PBEsol calculations in GPAW 26.7.0 supplied the defect formation energy and density of states near the Fermi level of the 13 tin vacancies in the following table.

```
crystal,crystal structure,defect,defect formation energy (eV),DOS within 0.4 eV of the Fermi level (states/eV per atom)
Si3Sn,C2/m,"Sn vacancy, cell of 31 atoms",1.220,0.181
TaSnS2,P6_3/mmc,"Sn vacancy, cell of 31 atoms",0.964,0.371
Si2GeSn,P-6m2,"Sn vacancy, cell of 31 atoms",1.508,0.231
Fe3Sn,Fm-3m,"Sn vacancy, cell of 31 atoms",0.775,0.764
Si7Sn,P3m1,"Sn vacancy, cell of 31 atoms",2.543,0.222
CdSnTe2,R-3m,"Sn vacancy, cell of 27 atoms",0.718,0.285
Si3Ge2Sn2C3,R3m,"Sn vacancy (4-fold site), cell of 29 atoms",5.477,0.278
Sn,P6_3/mmc,"Sn vacancy (site 1 of 2), cell of 31 atoms",1.720,0.317
CdSnAsP,R3m,"Sn vacancy, cell of 27 atoms",1.477,0.276
Nb3Sn,Pm-3n,"Sn vacancy, cell of 31 atoms",4.765,1.185
Sc3SnC,Pm-3m,"Sn vacancy, cell of 34 atoms",4.891,0.618
FeRu2Sn,Heusler,"Sn vacancy, cell of 31 atoms",3.661,0.893
Nb2SnC,P6_3/mmc,"Sn vacancy, cell of 31 atoms",1.905,0.510
```

The density of states near the Fermi level and the defect formation energy show no evident connection here. The defects considered carry no charge. Their energies are stated for atoms exchanged with the pure elements.